This brief records the electron affinity and ionisation energy calculated for 17 sheets that contain tin. All values came from HSE06@PBE calculations run in GPAW 26.7.0. The crystal structures had been relaxed with PBE+D3(BJ) before these calculations.

```
crystal                    form  electron affinity (eV)  ionisation energy (eV)
SnO2                   2 layers                   5.840                    9.61
HfSn3Se8               2 layers                   5.609                    6.42
ZrSn3S8                2 layers                   5.475                    7.22
SnSe2      parallel, Se over Sn                   5.326                    6.37
GeSnS4             single layer                   5.325                    7.06
Hf2SnS6                2 layers                   5.176                    7.10
SiSn3S8            single layer                   5.128                    7.15
SnSeS                  3 layers                   5.120                    6.54
Sn3Se4S2               2 layers                   5.091                    6.39
Sn2SeS3                2 layers                   5.042                    6.72
SnS2                   5 layers                   5.015                    7.20
PtSnSe2S2              3 layers                   4.781                    5.80
SnP2S6                 2 layers                   4.734                    6.86
HgSnSe2                3 layers                   4.608                    5.77
SnPbI4             single layer                   3.510                    6.33
SnO                    2 layers                   2.950                    5.78
BaSnF4                 2 layers                   1.936                    6.31
```

- Crystals with a larger electron affinity mostly had a higher ionisation energy as well.
- HfSn3Se8 (electron affinity 5.609 eV, ionisation energy 6.42 eV) and SnS2 (electron affinity 5.015 eV, ionisation energy 7.20 eV) did not fit: the crystal with the larger electron affinity had the lower ionisation energy.
- The ionisation energy was highest for SnO2, with 9.61 eV, and lowest for HgSnSe2, with 5.77 eV.
- Averaged over the 7 crystals that contain selenium, the ionisation energy was 6.29 eV, against 7.06 eV for the rest.